VASP 6.6.1 calculations at the PBE level gave the distance to the site's neighbours and change in volume per atom of 13 indium-doped crystals shown in the table.

| crystal | crystal structure | defect | mean distance to neighbours (Å) | change in volume (%) |
|---|---|---|---|---|
| PbTe | rock salt | In-doped, cell of 32 atoms | 3.23 | -0.6 |
| LaNi2SiSn | I4mm | In-doped, cell of 25 atoms | 2.74 | 2.8 |
| ZnGa2Se4 | I-4 | In-doped, +3% biaxial strain in the (001) plane, cell of 35 atoms | 2.73 | 1.3 |
| Hf2Al3Cu | R-3m | In-doped, cell of 24 atoms | 2.70 | 1.6 |
| MgCdSeS | P3m1 | In-doped, cell of 36 atoms | 2.68 | 1.1 |
| CaLu2S4 | spinel | In-doped, cell of 28 atoms | 2.67 | -0.4 |
| SiGe3 | P3m1 | In-doped, cell of 36 atoms | 2.61 | 1.6 |
| MgZn2CdS4 | R3m | In-doped, cell of 32 atoms | 2.60 | 2.8 |
| Al2HgS4 | spinel | In-doped, cell of 28 atoms | 2.56 | 1.1 |
| NiSi2 | fluorite | In-doped, cell of 24 atoms | 2.49 | 3.0 |
| Na6Sn2S7 | C2/c | In-doped, cell of 30 atoms | 2.48 | -0.7 |
| HfSiO4 | I4_1/amd | In-doped, cell of 36 atoms | 2.28 | 1.2 |
| TiSnO4 | I-4m2 | In-doped, cell of 30 atoms | 2.17 | 1.1 |

Comparing the distance to the site's neighbours with the change in volume per atom for these crystals gives no clear relation. Of all crystals in the table, In-doped PbTe has the largest distance to the site's neighbours, at 3.23 Å. In-doped TiSnO4 has the smallest, at 2.17 Å.